For 8 sheets that contain indium, band gap and energy above the bulk were calculated with vdW-DF-cx in SIESTA 5.4.2. The table sums up what came out.

```
crystal            form  band gap (eV)  energy above the bulk (J/m²)
Zn2In2S5       2 layers          0.000                           0.9
In2BiSb        4 layers          0.000                           0.8
In2Te3         2 layers          0.000                           0.4
InSe           2 layers          1.041                           0.3
In4TeSeS2      2 layers          1.107                           0.3
MgIn2Se4       2 layers          0.480                           0.3
InTe       single layer          1.662                           0.3
GaInSe2    single layer          1.636                           0.3
```

In most cases a higher energy above the bulk goes along with a smaller band gap. For band gap, the mean is 1.066 eV across the 4 crystals that contain selenium and 0.415 eV across the others.